**Crystals that contain selenium and their effective hole mass and minimum direct gap**

For 11 crystals that contain selenium I have computed the effective hole mass and minimum direct gap with LAK, using VASP. The results are collected in the table below. The geometries come from an earlier relaxation with r2SCAN+D3(BJ). I have included the mean atomic mass for reference. It is taken from the formula, not computed.

| crystal | mean atomic mass (u) | hole mass (mₑ) | minimum direct gap (eV) |
|---|---|---|---|
| BiSbTe2Se (R3m) | 133.0 | 0.15 | 0.482 |
| W2TeSe3 (C2/m) | 122.0 | 0.91 | 1.409 |
| Sb2Te2Se (P-1) | 115.5 | 0.10 | 0.332 |
| ZrHf4Se10 (C2/m) | 106.3 | 0.56 | 0.935 |
| ScSbTe2Se (R3m) | 100.2 | 0.60 | 1.174 |
| ZrPtSn2Se8 (P2/m) | 96.3 | 0.53 | 0.806 |
| ZrSn3Se8 (P-3m1) | 89.9 | 0.42 | 0.734 |
| Mo2TeSe2S (P2_1/m) | 84.9 | 1.09 | 1.411 |
| Sn2Se3S (P2_1/m) | 84.4 | 0.47 | 1.293 |
| Sn3Se4S2 (P3m1) | 81.8 | 0.66 | 1.553 |
| WMoSeS3 (P3m1) | 75.8 | 0.72 | 1.727 |

I find that effective hole mass and minimum direct gap tend to rise together: where the effective hole mass is larger, the minimum direct gap is usually larger as well. A counterexample: W2TeSe3 (effective hole mass 0.91 mₑ, minimum direct gap 1.409 eV) and Sn3Se4S2 (effective hole mass 0.66 mₑ, minimum direct gap 1.553 eV). The effective hole mass of W2TeSe3 is larger, yet its minimum direct gap is smaller. The minimum direct gap ranges from 0.332 eV for Sb2Te2Se to 1.727 eV for WMoSeS3. If I take only the 4 crystals that contain sulfur, the mean minimum direct gap comes to 1.496 eV. The remaining crystals give a mean of 0.839 eV.

Whether all of these crystals can be synthesised is not something these calculations reveal, and some of them exist only on paper.